# Net spin moments per atom in a set of crystals of space group C2/m that contain oxygen

Here we look at 8 crystals of space group C2/m that contain oxygen. Their net spin moments per atom were calculated with PBE, using Quantum ESPRESSO, and are given in the table. For the crystal structures we relied on a previous relaxation done with PBEsol. The mean atomic mass column is simply worked out from each formula.

| crystal | net moment per atom (μB) | mean atomic mass (u) |
|---|---|---|
| NbV3O8 | 0.33 | 31 |
| BaMoP2O8 | 0.17 | 35 |
| HfV3O8 | 0.25 | 38 |
| ZnFeO2 | 0.00 | 38 |
| V3IrO8 | 0.14 | 39 |
| Fe2SO | 0.00 | 40 |
| BaMoAs2O8 | 0.17 | 43 |
| ScFeBi2O6 | 0.29 | 61 |

The 3 crystals that contain iron have a mean net spin moment per atom of 0.10 μB, compared with 0.21 μB for the others. For these crystals, the mean atomic mass does not follow the net spin moment per atom in any obvious way.

Calculations like these do not tell us whether all of these crystals can actually be made, and some of them exist only on paper.